We calculate band gaps for 7 crystals of space group Pnma with LDA, running VASP, and list the results below. We take structures that were relaxed beforehand with r2SCAN, not with the method of these calculations. The column of mean atomic mass comes from the chemical formula alone.

```
crystal  mean atomic mass (u)  band gap (eV)
NiSi                    43.39           0.00
ScTa3O9                 56.29           2.63
YTa3O9                  59.67           2.71
LaTa3O9                 63.52           2.72
CoGe                    65.78           0.00
TlPbBr3                130.26           2.25
TlAgTe                 146.62           0.48
```

We follow one element down its group while the rest stays fixed: ScTa3O9 2.63 eV, YTa3O9 2.71 eV, LaTa3O9 2.72 eV. The band gap grows at every step. We find no clear link between the mean atomic mass and the band gap for these crystals.